Using VASP 6.6.1 at the PBE+D3(BJ) level, we obtained the maximum gap near the Fermi level and outward shift of the neighbours of 9 point defects in crystals that contain gallium, as listed below.

| crystal | crystal structure | defect | max. gap near the Fermi level (eV) | mean outward shift of neighbours (Å) |
|---|---|---|---|---|
| Ga8Se7S | P1 | Ga vacancy (site 1 of 8), cell of 31 atoms | 0.8 | -0.3 |
| Ga3InSe3S | P3m1 | Se-on-S antisite, cell of 32 atoms | 0.7 | 0.0 |
| Ga2In2Se3S | P3m1 | Ga-on-In antisite (next to 1 Ga and 3 S), cell of 32 atoms | 0.6 | -0.2 |
| Ga3InSe2S2 | P3m1 | S vacancy (next to 3 In), cell of 31 atoms | 0.5 | -0.2 |
| GaInSe2 | P6_3mc | Se vacancy (next to 3 In), cell of 31 atoms | 0.5 | -0.3 |
| GaInSeS | P-3m1 | Ga vacancy, cell of 31 atoms | 0.3 | -0.5 |
| GaIn3Se3S | P3m1 | In vacancy (next to 1 In and 3 Se), cell of 31 atoms | 0.3 | -0.8 |
| Ga4Te3S | P3m1 | Ga vacancy (site 1 of 4), −2% biaxial strain in the (0001) plane, cell of 31 atoms | 0.3 | -0.6 |
| GaIn3Se4 | P3m1 | In vacancy (site 3 of 3), cell of 31 atoms | 0.2 | -0.8 |

The maximum gap near the Fermi level ranges from 0.2 eV for the In vacancy in GaIn3Se4 to 0.8 eV for the Ga vacancy in Ga8Se7S. There is a clear tendency for the maximum gap near the Fermi level to be larger in crystals whose outward shift of the neighbours is larger. Exceptions do occur. The Ga-on-In antisite in Ga2In2Se3S has a larger outward shift of the neighbours than the Ga vacancy in Ga8Se7S (-0.2 Å against -0.3 Å), yet its maximum gap near the Fermi level is smaller (0.6 eV against 0.8 eV).